The table below lists the outward shift of the neighbours, maximum shift of a host atom and defect formation energy of 13 magnesium vacancies. All values were calculated with PET-OMat-S in UPET.

\begin{tabular}{lrrrrr}
\hline
crystal & crystal structure & defect & mean outward shift of neighbours (Å) & max. shift of a host atom (Å) & defect formation energy (eV) \\
\hline
MgCdSn2O6 & R3 & Mg vacancy, cell of 39 atoms & 0.132 & 0.164 & 8.7 \\
Mg3Zn4O7 & R3m & Mg vacancy (site 1 of 3), cell of 41 atoms & 0.269 & 0.280 & 8.0 \\
Mg3Zn2O5 & R-3m & Mg vacancy (site 2 of 2), cell of 39 atoms & 0.133 & 0.134 & 6.9 \\
MgZnO2 & R-3m & Mg vacancy, −1.5\% biaxial strain in the (0001) plane, cell of 27 atoms & 0.159 & 0.163 & 6.8 \\
Mg4Si3SnN8 & C2 & Mg vacancy (site 3 of 3), cell of 31 atoms & 0.081 & 0.149 & 5.9 \\
Mg2SeS & R-3m & Mg vacancy, cell of 27 atoms & 0.075 & 0.139 & 4.0 \\
SrMg2N2 & P-3m1 & Mg vacancy, cell of 29 atoms & 0.202 & 0.253 & 3.6 \\
Sr3Mg3N4 & P2/m & Mg vacancy (10-fold site), cell of 29 atoms & 0.299 & 0.305 & 3.3 \\
Mg2ZnCd4HgTe8 & Imm2 & Mg vacancy (site 1 of 2), cell of 31 atoms & -0.180 & 0.230 & 3.1 \\
Mg3AsP & Pmm2 & Mg vacancy (site 1 of 3), cell of 29 atoms & 0.115 & 0.246 & 2.2 \\
Li2Mg3As2S & P4/mmm & Mg vacancy (6-fold site), cell of 31 atoms & 0.183 & 0.257 & 2.1 \\
MgCuSn & half-Heusler & Mg vacancy, cell of 23 atoms & -0.003 & 0.043 & 1.5 \\
Mg3Sb2 & C2/m & Mg vacancy (6-fold site), −2\% biaxial strain in the (10-10) plane, cell of 29 atoms & 0.032 & 0.128 & 1.5 \\
\hline
\end{tabular}

In general, the maximum shift of a host atom tends to be larger where the outward shift of the neighbours is larger. One deviation concerns the Mg vacancy in Mg3Zn2O5 and the Mg vacancy in Mg2ZnCd4HgTe8. The outward shift of the neighbours is larger for the Mg vacancy in Mg3Zn2O5, at 0.133 Å against -0.180 Å, but the maximum shift of a host atom of the Mg vacancy in Mg3Zn2O5, 0.134 Å, is smaller than that of the Mg vacancy in Mg2ZnCd4HgTe8, 0.230 Å. Another exception concerns the Mg vacancy in MgZnO2, whose outward shift of the neighbours of 0.159 Å is larger than the 0.115 Å of the Mg vacancy in Mg3AsP, while its maximum shift of a host atom of 0.163 Å is nonetheless smaller than the 0.246 Å of the Mg vacancy in Mg3AsP. The 3 crystals that contain tin have a mean maximum shift of a host atom of 0.119 Å, while the remaining crystals have a mean of 0.213 Å. Energies are given for neutral defects, with the pure elements serving as the reference for atoms added or removed.